### Crystals that contain tin: volume per atom, formation energy and density

The following values are calculated, not measured: volume per atom, formation energy and density for 16 crystals that contain tin, obtained with rev-vdW-DF2 in VASP.

```
crystal            volume per atom (Å³)  formation energy (eV/atom)  density (g/cm³)
ZnSn2F6 (Immm)                    15.01                       −2.30              5.1
CaCdSnO3 (P4mm)                   16.34                       −1.69              5.4
Cu2SiSnO4 (Cm)                    15.25                       −0.99              4.6
SnCl3 (P-31m)                     27.24                       −0.98              3.4
HfSn2SeS5 (Cm)                    23.53                       −0.83              5.1
ZrTaSnSe6 (P3m1)                  24.36                       −0.80              6.5
HfPt2SnSe8 (P2/m)                 23.51                       −0.57              7.8
SnS (NiAs type)                   24.87                       −0.48              5.0
GeSnSb2S5 (R3m)                   24.00                       −0.37              4.6
Sn3S2 (P2_1/m)                    26.48                       −0.31              5.3
GeSnSe4 (P-3m1)                   24.44                       −0.21              5.7
SnTeSe (P3m1)                     27.91                       −0.19              6.5
GeSnSe2 (P4mm)                    25.87                       −0.18              5.6
GeSnSb4Te8 (P2/m)                 31.90                       −0.15              6.3
Sn4Te7S (P3m1)                    30.75                       −0.07              6.3
Si3Ge3Sn2 (P3m1)                  25.13                        0.12              4.5
```

ZnSn2F6 shows the smallest volume per atom (15.01 Å³), and GeSnSb4Te8 the largest (31.90 Å³). There is a general tendency for the formation energy to be higher in crystals whose volume per atom is larger, with some departures. An exception is SnCl3: its volume per atom (27.24 Å³) is larger than that of GeSnSb2S5 (24.00 Å³), yet its formation energy (−0.98 eV/atom) is lower than that of GeSnSb2S5 (−0.37 eV/atom). For the 3 crystals that contain tellurium, the volume per atom averages 30.19 Å³. The remaining crystals average 22.77 Å³.

It should be kept in mind that such calculations do not show whether every one of these crystals can be made. Some are known only as hypothetical structures.